Results for films with (11-20) faces: electron affinity and band gap

The following table contains 13 films with (11-20) faces. For each, the electron affinity and band gap were computed with PBEsol in VASP.

```
crystal             crystal structure    film  electron affinity (eV)  band gap (eV)
MgScGaO4(11-20)                   R3m   8.2 Å                   2.680            3.0
ZnSiN2(11-20)                    R-3m   5.6 Å                   4.240            1.1
MgHgTe2(11-20)                    R3m   9.2 Å                   4.086            1.3
MgCdSe2(11-20)                   P3m1   6.4 Å                   3.779            2.2
Hf2NiPtGe2(11-20)                 R3m   4.2 Å                   3.893            0.2
AlIn4As5(11-20)                   R3m   4.2 Å                   3.660            1.6
MgTe(11-20)                  wurtzite   4.6 Å                   3.058            3.0
SrCdSnH2(11-20)                  P3m1   7.1 Å                   3.742            0.7
GaAlN2(11-20)                    R-3m   8.8 Å                   4.273            0.4
Al3Ga2Sb4As(11-20)                R3m   4.3 Å                   3.801            1.3
LaAlH6(11-20)                    R-3m   6.4 Å                   2.986            2.3
AlIn4As2P3(11-20)                 R3m   6.2 Å                   4.697            0.5
LiAlO2(11-20)                    R-3m  11.2 Å                   2.238            3.6
```

- Of the crystals in the table, AlIn4As2P3(11-20) has the largest electron affinity at 4.697 eV, and LiAlO2(11-20) the smallest at 2.238 eV.
- Crystals with a larger electron affinity tend to have a smaller band gap, although the relation is not strict.
- One departure from the trend concerns MgHgTe2(11-20) and SrCdSnH2(11-20). With an electron affinity of 4.086 eV, MgHgTe2(11-20) lies above SrCdSnH2(11-20) at 3.742 eV, but its band gap, 1.3 eV, is larger than that of SrCdSnH2(11-20), 0.7 eV.
- For MgCdSe2(11-20) and SrCdSnH2(11-20), the electron affinity values of 3.779 eV and 3.742 eV are nearly equal, whereas the band gap values of 2.2 eV and 0.7 eV are not.